For 8 crystals of space group P4/mbm that contain molybdenum, formation energy, lattice parameter a and density were calculated with r2SCAN in VASP. The table sums up what came out. The mean atomic mass column is worked out from the formula and is not an output of the calculations.

| crystal | mean atomic mass (u) | formation energy (eV/atom) | a (Å) | density (g/cm³) |
|---|---|---|---|---|
| Al2Mo3 | 68 | −0.010 | 6.742 | 7.47 |
| Ga2Mo3 | 85 | 0.035 | 6.723 | 9.37 |
| Mo3P2 | 70 | −0.259 | 6.657 | 8.26 |
| Mo3C2 | 62 | 0.237 | 6.112 | 9.40 |
| ReMoO6 | 47 | −1.856 | 5.300 | 5.91 |
| MoTeO6 | 40 | −1.482 | 5.212 | 5.17 |
| CrMoO6 | 30 | −1.579 | 5.133 | 4.16 |
| MoSO6 | 28 | −1.002 | 4.957 | 4.34 |

Al2Mo3 comes out on top for lattice parameter a with 6.742 Å, while MoSO6 sits at the bottom with 4.957 Å. Sorting by lattice parameter a mostly sorts by mean atomic mass as well: crystals with a larger lattice parameter a generally show a higher mean atomic mass. Compare Al2Mo3 with Ga2Mo3: Al2Mo3 has the larger lattice parameter a, 6.742 Å against 6.723 Å, and still its mean atomic mass is lower, 68 u against 85 u. Averaged over the 4 crystals that contain oxygen, the lattice parameter a is 5.151 Å. The others average 6.559 Å.